The electron affinity and ionisation energy of 13 films with (010) faces are given below. These values come from calculations with PBE0@PBE in GPAW 26.7.0. All crystal structures had been optimized with PBEsol before the calculations.

| crystal | crystal structure | film | electron affinity (eV) | ionisation energy (eV) |
|---|---|---|---|---|
| Si2GeN4(010) | P2_1/m | 4.4 Å | 4.6 | 7.2 |
| LiAsSe2(010) | Cc | 13.5 Å | 4.1 | 5.8 |
| GaInN2(010) | Pmc2_1 | 5.8 Å | 3.9 | 6.4 |
| Ta2O5(010) | Pmmn | 19.5 Å | 3.7 | 7.2 |
| AlGa2Sb3(010) | Imm2 | 19.5 Å | 3.5 | 5.2 |
| ZnSb(010) | Pbca | 7.7 Å | 3.5 | 5.1 |
| Ga5SbAs2P2(010) | Cm | 8.0 Å | 3.4 | 5.7 |
| Zn2SeS(010) | Pmc2_1 | 13.4 Å | 3.2 | 6.7 |
| Ga3InP4(010) | Cm | 3.9 Å | 3.1 | 6.3 |
| YIn2N3(010) | Immm | 9.6 Å | 3.0 | 5.0 |
| Si2N2O(010) | Cmc2_1 | 11.0 Å | 2.5 | 7.9 |
| Li4TaAlO6(010) | Amm2 | 5.2 Å | 0.9 | 6.8 |
| LaYO3(010) | P2_1/m | 5.6 Å | 0.8 | 5.4 |

Plotting the ionisation energy against the electron affinity would give a scattered picture. In this table the two show no clear connection. The ionisation energy ranges from 5.0 eV for YIn2N3(010) to 7.9 eV for Si2N2O(010). So Si2N2O(010) has the highest value, and YIn2N3(010) has the lowest.